Crystals of space group Pmmm: effective electron mass and band gap

The table below lists the effective electron mass and band gap of 14 crystals of space group Pmmm, all calculated with PBE in VASP.

| crystal | electron mass (mₑ) | band gap (eV) |
|---|---|---|
| Sc2TaNbO8 | 0.941 | 2.18 |
| CsPbI2Cl | 0.785 | 2.40 |
| CsPbICl2 | 0.671 | 2.67 |
| CsPbIBr2 | 0.554 | 2.43 |
| SrHfSnPbO6 | 0.496 | 3.23 |
| Rb3NaH4 | 0.493 | 2.39 |
| Cs3NaH4 | 0.490 | 1.67 |
| CsPbIF2 | 0.485 | 2.94 |
| HfSn3F10 | 0.434 | 2.22 |
| Sc4GaInN6 | 0.402 | 1.00 |
| CsCdIF2 | 0.365 | 2.18 |
| YScInN3 | 0.345 | 1.02 |
| HfGe3O8 | 0.238 | 1.04 |
| Y2ScInN4 | 0.199 | 0.65 |

Sc2TaNbO8 tops the list for effective electron mass with 0.941 mₑ, while Y2ScInN4 comes last with 0.199 mₑ. As a rule, effective electron mass and band gap rise together in this table. Sc2TaNbO8 and CsPbIF2 go against this tendency. Sc2TaNbO8 has the larger effective electron mass (0.941 mₑ against 0.485 mₑ), yet its band gap is smaller than that of CsPbIF2: 2.18 eV compared with 2.94 eV. Take SrHfSnPbO6 and Cs3NaH4. Their effective electron masses almost coincide at 0.496 mₑ and 0.490 mₑ, but their band gaps, 3.23 eV and 1.67 eV, are clearly apart.